### Films that contain gold: density of states near the Fermi level and work function

Here are 13 films that contain gold. For each one the table gives the density of states near the Fermi level and work function. These are calculated values, from HSE06 runs in the unnamed code. The calculations used structures already relaxed with a different method, PBEsol.

| crystal | crystal structure | film | DOS within 0.2 eV of the Fermi level (states/eV per atom) | work function (eV) |
|---|---|---|---|---|
| Y5AuTe4(001) | – | 9 Å, Y at the surface | 0.583 | 3.08 |
| Y5Sc10Au3Te12(001) | – | 9 Å, Sc at the surface | 0.482 | 3.20 |
| Y3Ga3Au2Pt4(10-10) | – | 11 Å, Au at the surface | 0.406 | 3.64 |
| In3Ag5Au(110) | – | 12 Å, In at the surface | 0.320 | 3.92 |
| Sr3Zn3Ag4Au11(100) | – | 11 Å, Ag at the surface | 0.324 | 3.98 |
| Ag8Au(110) | – | 12 Å, Ag at the surface | 0.259 | 4.12 |
| Cu3Ag5Au(110) | – | 12 Å, Cu at the surface | 0.255 | 4.12 |
| InAu3BiSb(100) | P2_1/m | 14.8 Å | 0.340 | 4.17 |
| YCuAuSi2(100) | – | 8 Å, Au at the surface | 0.339 | 4.35 |
| Nb2Au3(110) | I4/mmm | 8.1 Å | 0.665 | 4.40 |
| Mg3Au2B10(10-11) | – | 11 Å, Au at the surface | 0.111 | 4.41 |
| CuAu3(311) | Cu3Au type | 4.8 Å | 0.220 | 4.96 |
| Ag4Au2Pd21(10-11) | – | 11 Å, Au at the surface | 0.865 | 5.11 |

Sorting by work function does not sort by density of states near the Fermi level. In this set they seem unrelated. Nb2Au3(110) has a work function of 4.40 eV, and Mg3Au2B10(10-11) one of 4.41 eV. That is nearly the same. Yet the density of states near the Fermi level is 0.665 states/eV per atom for Nb2Au3(110) and 0.111 states/eV per atom for Mg3Au2B10(10-11).